# Computed maximum gap near the Fermi level and maximum shift of a host atom across aluminium vacancies

The table lists the maximum gap near the Fermi level and maximum shift of a host atom of 8 aluminium vacancies, calculated with PBEsol in Quantum ESPRESSO 7.5.

\begin{tabular}{lrrrr}
\hline
crystal & crystal structure & defect & max. gap near the Fermi level (eV) & max. shift of a host atom (Å) \\
\hline
Al2InP3 & P3m1 & Al vacancy (site 2 of 2), cell of 23 atoms & 1.228 & 0.1 \\
Al3InO6 & R3 & Al vacancy (site 2 of 3), cell of 39 atoms & 3.653 & 0.2 \\
Al3Ga2InN6 & Cm & Al vacancy (site 2 of 3), cell of 35 atoms & 1.491 & 0.3 \\
Al2Ga2As3P & Cm & Al vacancy (next to 4 As), cell of 31 atoms & 0.757 & 0.3 \\
Al2S3 & R-3c & Al vacancy, cell of 29 atoms & 2.105 & 0.2 \\
Al2GaInO6 & R3 & Al vacancy (site 1 of 2), cell of 39 atoms & 2.844 & 0.4 \\
AlF3 & R-3c & Al vacancy, cell of 31 atoms & 7.212 & 0.3 \\
LiAlO2 & R-3m & Al vacancy, cell of 27 atoms & 6.176 & 0.1 \\
\hline
\end{tabular}

The maximum gap near the Fermi level does not follow the maximum shift of a host atom in any clear way here. Averaged over the 3 crystals that contain gallium, the maximum gap near the Fermi level is 1.697 eV, against 4.075 eV for the rest. The Al vacancy in AlF3 has the largest maximum gap near the Fermi level, 7.212 eV, while the Al vacancy in Al2Ga2As3P has the smallest, 0.757 eV.